Results of a calculation of ionisation energy, band gap and electron affinity for films with (10-10) faces

The table below lists the ionisation energy, band gap and electron affinity of 15 films with (10-10) faces, all of which were calculated with r2SCAN in GPAW. Before these calculations, the crystal structures had been relaxed with PBEsol.

| crystal | crystal structure | film | ionisation energy (eV) | band gap (eV) | electron affinity (eV) |
|---|---|---|---|---|---|
| BP(10-10) | wurtzite | 13.8 Å | 5.08 | 0.6 | 4.4 |
| CdSe(10-10) | – | 11 Å, Se at the surface | 5.91 | 1.6 | 4.4 |
| Cd3TeSe2(10-10) | – | 11 Å, Te at the surface | 5.28 | 1.1 | 4.2 |
| GaN(10-10) | wurtzite | 8.3 Å | 5.93 | 2.1 | 3.8 |
| AlP(10-10) | wurtzite | 10.0 Å | 5.97 | 2.2 | 3.8 |
| AlGaCu2O4(10-10) | P-3m1 | 7.6 Å | 4.91 | 1.2 | 3.8 |
| Sn(10-10) | P6_3/mmc | 4.0 Å, H-capped | 5.00 | 1.4 | 3.6 |
| Zn2TeSe(10-10) | – | 7 Å, Se at the surface | 5.93 | 2.4 | 3.5 |
| ZnS(10-10) | wurtzite | 13.1 Å | 6.22 | 2.8 | 3.4 |
| ZnTe(10-10) | – | 7 Å, Te at the surface | 5.40 | 2.3 | 3.1 |
| Sr2MgH5I(10-10) | – | 9 Å, I at the surface | 5.45 | 2.6 | 2.9 |
| AlN(10-10) | wurtzite | 16.2 Å | 5.86 | 3.3 | 2.6 |
| SiC(10-10) | P6_3mc | 10.7 Å, H-capped | 5.21 | 3.0 | 2.2 |
| Li3N(10-10) | P6/mmm | 15.6 Å | 2.81 | 1.2 | 1.6 |
| Li2HfF6(10-10) | P-31m | 4.3 Å | 9.14 | 8.3 | 0.8 |

The 3 crystals that contain selenium have a mean electron affinity of 4.0 eV, while the remaining crystals average 3.0 eV. Crystals with a larger electron affinity tend to have a smaller band gap, although the trend is not strict. One pair that departs from this trend is Zn2TeSe(10-10) and Li3N(10-10). Although the electron affinity of Zn2TeSe(10-10) is larger (3.5 eV compared with 1.6 eV), its band gap of 2.4 eV is larger than the 1.2 eV found for Li3N(10-10).